Below are the band gaps for 13 crystals of space group R-3, calculated with AM05 as implemented in SIESTA. The geometries used here come from an earlier relaxation with PBE. The mean atomic mass is included for reference and follows from the formula, not from any calculation.

| crystal | band gap (eV) | mean atomic mass (u) |
|---|---|---|
| MgGeO3 | 3.519 | 29.0 |
| Li16Nb2N8O | 3.410 | 15.7 |
| Na2NbSbO6 | 2.209 | 35.7 |
| MgMnO3 | 1.283 | 25.4 |
| HfNiO3 | 0.804 | 57.0 |
| TiNiO3 | 0.571 | 30.9 |
| NbCu2SbO6 | 0.388 | 43.8 |
| NiSnO3 | 0.356 | 45.1 |
| Sr2LaRuO6 | 0.160 | 51.1 |
| Si | 0.000 | 28.1 |
| VInB2O6 | 0.000 | 28.3 |
| MgCuO3 | 0.000 | 27.2 |
| MgCoO3 | 0.000 | 26.2 |

Sorting by mean atomic mass tells little about the band gap here, as the two do not appear to be related.